The following table gives maximum atomic spin moment and gap between filled and empty levels for 6 point defects in crystals that contain antimony. Each value is a calculated one. The method is LDA, and the program is SIESTA. Before these calculations, the structures were relaxed with a different method, r2SCAN.

| crystal | crystal structure | defect | max. spin moment of an atom (μB) | gap between filled and empty levels (eV) |
|---|---|---|---|---|
| SrZnSbF | P4/nmm | Zn interstitial, cell of 33 atoms | 0.0 | 0.0 |
| Ga2SbAs | P3m1 | Sb-on-Ga antisite (next to 1 As and 3 Sb), cell of 36 atoms | 0.0 | 0.0 |
| AlGa5Sb6 | P3m1 | Ga vacancy (site 1 of 5), cell of 35 atoms | 0.2 | 0.0 |
| Mg2InSbN4 | Pmn2_1 | Na-doped, cell of 64 atoms | 0.5 | 0.0 |
| CaSb2O6 | P-31m | 2.08% N | 0.8 | 1.1 |
| BaMn2Sb2 | I4/mmm | H interstitial, cell of 26 atoms | 3.8 | 0.1 |

Crystals with a larger gap between filled and empty levels mostly have a larger maximum atomic spin moment as well. CaSb2O6 with 2.08% N and the H interstitial in BaMn2Sb2 break the pattern. The gap between filled and empty levels is 1.1 eV for CaSb2O6 with 2.08% N and 0.1 eV for the H interstitial in BaMn2Sb2. The maximum atomic spin moment is 0.8 μB for CaSb2O6 with 2.08% N and 3.8 μB for the H interstitial in BaMn2Sb2, so that of CaSb2O6 with 2.08% N is smaller.